# Point defects in crystals that contain germanium and their outward shift of the neighbours and maximum shift of a host atom

This section treats 12 point defects in crystals that contain germanium. The table gives their outward shift of the neighbours and maximum shift of a host atom, each computed with Tersoff in LAMMPS.

| crystal | crystal structure | defect | mean outward shift of neighbours (Å) | max. shift of a host atom (Å) |
|---|---|---|---|---|
| SiGe | P3m1 | Si-on-Ge antisite (next to 4 Ge), cell of 54 atoms | -0.032 | 0.03 |
| Si7Ge | R3m | Ge-on-Si antisite (site 1 of 7), cell of 32 atoms | 0.029 | 0.04 |
| Si3Ge7 | R3m | Ge-on-Si antisite (site 3 of 3), cell of 30 atoms | 0.032 | 0.03 |
| Si5Ge3 | Cm | Ge-on-Si antisite (site 1 of 5), cell of 32 atoms | 0.034 | 0.04 |
| SiGe5 | C222_1 | Ge vacancy (site 2 of 4), cell of 23 atoms | 0.110 | 0.18 |
| Si7Ge5 | Cm | Si vacancy (site 4 of 7), cell of 23 atoms | 0.137 | 0.22 |
| Si3Ge2 | R3m | Ge vacancy (site 1 of 4), cell of 39 atoms | 0.139 | 0.18 |
| Si2Ge | P-3m1 | Ge vacancy, +1% biaxial strain in the (0001) plane, cell of 23 atoms | 0.145 | 0.15 |
| Ge | I4_1/amd | Ge vacancy, +1% biaxial strain in the (001) plane, cell of 31 atoms | 0.153 | 0.15 |
| Si3Ge | Cm | Si vacancy (site 6 of 9), cell of 23 atoms | 0.157 | 0.81 |
| Si9Ge5 | C2 | Si vacancy (site 2 of 5), cell of 27 atoms | 0.199 | 0.26 |
| Si11Ge | Cm | Si vacancy (site 1 of 11), cell of 35 atoms | 0.239 | 0.25 |

The outward shift of the neighbours and the maximum shift of a host atom largely move together: where the outward shift of the neighbours is larger, the maximum shift of a host atom is usually larger too. One exception concerns the Ge vacancy in Ge and the Si vacancy in Si7Ge5: the Ge vacancy in Ge has the larger outward shift of the neighbours, 0.153 Å compared with 0.137 Å, but its maximum shift of a host atom, 0.15 Å, is smaller than the 0.22 Å of the Si vacancy in Si7Ge5.